**Results for point defects in crystals that contain selenium: distance to the site's neighbours and change in volume per atom**

We calculate the distance to the site's neighbours and change in volume per atom of 13 point defects in crystals that contain selenium with PBEsol in Quantum ESPRESSO 7.5, and the table below gives the results.

| crystal | crystal structure | defect | mean distance to neighbours (Å) | change in volume (%) |
|---|---|---|---|---|
| FeSe2 | Pnnm | Sb-doped, cell of 24 atoms | 2.5008 | 1.783 |
| CdSe | Cmc2_1 | 25% As, −0.8% biaxial strain in the (11-20) plane | 2.5899 | -1.389 |
| YSe | I4/mmm | I-doped, −2.4% biaxial strain in the (001) plane, cell of 32 atoms | 2.9631 | 0.514 |
| CdPb4Se5 | I4/mmm | 12.5% Al | 2.8511 | -3.599 |
| HgSe | R3m | P-doped, −1.2% biaxial strain in the (111) plane, cell of 32 atoms | 2.4443 | -0.770 |
| ZnHgSe2 | R3m | Al-doped, −1% biaxial strain in the (0001) plane, cell of 28 atoms | 2.4088 | -0.435 |
| In2TeSe | R-3m | 25% P | 2.8049 | -2.575 |
| Hg2TeSe | R3m | Al-doped, cell of 28 atoms | 2.5846 | -0.851 |
| Cd2TeSe | R3m | In-doped, cell of 28 atoms | 2.7487 | 1.245 |
| ZnHgSeS | P3m1 | Al-doped, cell of 36 atoms | 2.3660 | 1.220 |
| Cd6SeS5 | P3m1 | 6.67% As | 2.5745 | 0.665 |
| VTl3Se4 | I-43m | 12.5% P | 2.2511 | -2.895 |
| Pb3SeS2 | P-3m1 | 16.7% Sb | 2.8614 | -1.720 |

Of all entries, I-doped YSe shows the largest distance to the site's neighbours (2.9631 Å) and VTl3Se4 with 12.5% P the smallest distance to the site's neighbours (2.2511 Å). No clear tendency connects distance to the site's neighbours and change in volume per atom in the table. For the remaining crystals the mean distance to the site's neighbours is 2.6828 Å, while for the 4 that contain mercury it is 2.4509 Å.